Elastic constant C12, density, transverse speed of sound and elastic constant C13 for a set of crystals that contain oxygen

This table contains calculated values of elastic constant C12, density, transverse speed of sound and elastic constant C13 for 13 crystals that contain oxygen. All calculations were done in SevenNet using SevenNet-l3i5.

```
crystal               C12 (GPa)  density (g/cm³)  transverse speed of sound (km/s)  C13 (GPa)
GaSbO4 (P3_121)           14.08             4.32                               1.7       13.2
NaYSi2O6 (P4/mmm)        146.58             4.72                               5.1      172.2
Sr4ZrO6 (R-3c)            60.83             4.99                               3.0       47.1
Sr2SiO4 (I4/mmm)          89.71             5.13                               3.7       95.3
Zn2AlInO5 (P6_3/mmc)     121.26             5.49                               3.1      110.9
GaBiO4 (P3_121)           14.62             5.54                               0.9       10.4
AlInO3 (R3c)             144.78             5.97                               3.9       82.4
GaInCu2O4 (P-3m1)         89.32             6.12                               2.7      106.0
CdO (P6_3mc)              93.14             6.22                               1.8       79.3
Zr2TiN2O (I4/mmm)        198.98             6.61                               3.6      177.8
Sr2HfSnO6 (P4/m)          94.27             6.80                               3.6       95.0
HfTiInCuO6 (R3)          139.03             6.83                               2.6       77.2
Na2Pb6BiSbO12 (R-3)       58.05             8.42                               1.6       41.6
```

The highest transverse speed of sound in the table is that of NaYSi2O6, 5.1 km/s, and the lowest is that of GaBiO4, 0.9 km/s. The transverse speed of sound and the elastic constant C13 tend to increase together: crystals with a higher transverse speed of sound mostly have a higher elastic constant C13.

The trend is broken by AlInO3 and Zn2AlInO5. With 3.9 km/s, AlInO3 has a higher transverse speed of sound than Zn2AlInO5 with 3.1 km/s, but the elastic constant C13 of AlInO3 (82.4 GPa) is lower than that of Zn2AlInO5 (110.9 GPa). Sr4ZrO6 and CdO also deviate from the trend: Sr4ZrO6 has the higher transverse speed of sound (3.0 km/s against 1.8 km/s), but its elastic constant C13 is lower (47.1 GPa against 79.3 GPa). For the 3 crystals that contain gallium, the mean transverse speed of sound is 1.8 km/s. The rest have a mean of 3.2 km/s.